Calculated surface energy and density of states near the Fermi level for films that contain tantalum

Logged here are 10 films that contain tantalum with their surface energy and density of states near the Fermi level, computed at the PBEsol level using VASP 6.6.1.

```
crystal            crystal structure    film  surface energy (J/m²)  DOS within 0.2 eV of the Fermi level (states/eV per atom)
TaN(10-10)                 NiAs type  10.2 Å                  2.554                                                        0.4
Ta2W3(010)                      Fmmm   4.6 Å                  3.164                                                        1.3
Ta3Co2Mo(110)                   Fmm2   8.5 Å                  3.109                                                        1.1
TaVO4(010)                      Cmmm  10.0 Å                  0.623                                                        0.5
TiTaC(11-20)                     R3m   4.6 Å                  3.384                                                        1.0
TiTaCoRu(110)                   P4mm   4.3 Å                  2.257                                                        0.7
TaNb2N3(010)                    Amm2   4.4 Å                  3.337                                                        0.9
TaWO4(110)                    I4_1md   9.8 Å                  1.450                                                        0.3
TiTaAl2Ru4(11-20)               R-3m   8.6 Å                  2.760                                                        0.5
Ta2Mo2AsP3(010)                   Cm   5.0 Å                  2.718                                                        0.8
```

Taken across the table, the crystals with the higher surface energy mostly show the higher density of states near the Fermi level too. TiTaC(11-20) goes against this: its surface energy is higher than that of Ta2W3(010) (3.384 J/m² against 3.164 J/m²), yet its density of states near the Fermi level is lower (1.0 states/eV per atom against 1.3 states/eV per atom). TaNb2N3(010) and Ta3Co2Mo(110) are a further exception: TaNb2N3(010) has the higher surface energy (3.337 J/m² against 3.109 J/m²), yet its density of states near the Fermi level is lower, at 0.9 states/eV per atom against 1.1 states/eV per atom.